Using the unnamed code, the density and volume per atom were calculated at the PBE level for 14 crystals of two elements, and the values are summarised in the following table. The mean atomic mass given in the table is derived from the composition alone and is not a result of the calculations.

<table>
<tr><th>crystal</th><th>structure</th><th>mean atomic mass (u)</th><th>density (g/cm³)</th><th>volume per atom (Å³)</th></tr>
<tr><td>BeH2</td><td>P2_1</td><td>3.7</td><td>0.70</td><td>8.7</td></tr>
<tr><td>Be3S</td><td>Cu3Au type</td><td>14.8</td><td>2.34</td><td>10.5</td></tr>
<tr><td>VBe3</td><td>P6_3/mmc</td><td>19.5</td><td>3.47</td><td>9.3</td></tr>
<tr><td>Si4C</td><td>I4/mmm</td><td>24.9</td><td>3.32</td><td>12.4</td></tr>
<tr><td>Be2Te</td><td>antifluorite</td><td>48.5</td><td>4.29</td><td>18.8</td></tr>
<tr><td>ZrB</td><td>P6/mmm</td><td>51.0</td><td>4.63</td><td>18.3</td></tr>
<tr><td>Be3Hg</td><td>Cu3Au type</td><td>56.9</td><td>8.11</td><td>11.7</td></tr>
<tr><td>Sc7W</td><td>P-3m1</td><td>62.3</td><td>4.42</td><td>23.4</td></tr>
<tr><td>Rb3H</td><td>Cu3Au type</td><td>64.4</td><td>1.77</td><td>60.3</td></tr>
<tr><td>PbB2</td><td>I4/mmm</td><td>76.3</td><td>7.55</td><td>16.8</td></tr>
<tr><td>PbO2</td><td>Aea2</td><td>79.7</td><td>7.28</td><td>18.2</td></tr>
<tr><td>MoSe3</td><td>P-62m</td><td>83.2</td><td>4.74</td><td>29.1</td></tr>
<tr><td>Sn3O</td><td>Im-3m</td><td>93.0</td><td>6.64</td><td>23.3</td></tr>
<tr><td>GaBi</td><td>rock salt</td><td>139.4</td><td>8.58</td><td>27.0</td></tr>
</table>

Values of the volume per atom range from 8.7 Å³ for BeH2 to 60.3 Å³ for Rb3H. Crystals with a larger volume per atom generally have a higher mean atomic mass as well. This tendency is not without exceptions. Rb3H has a larger volume per atom than Sn3O (60.3 Å³ against 23.3 Å³), yet its mean atomic mass is lower (64.4 u against 93.0 u). The 5 crystals that contain beryllium have a mean volume per atom of 11.8 Å³, compared with 25.4 Å³ for the remainder.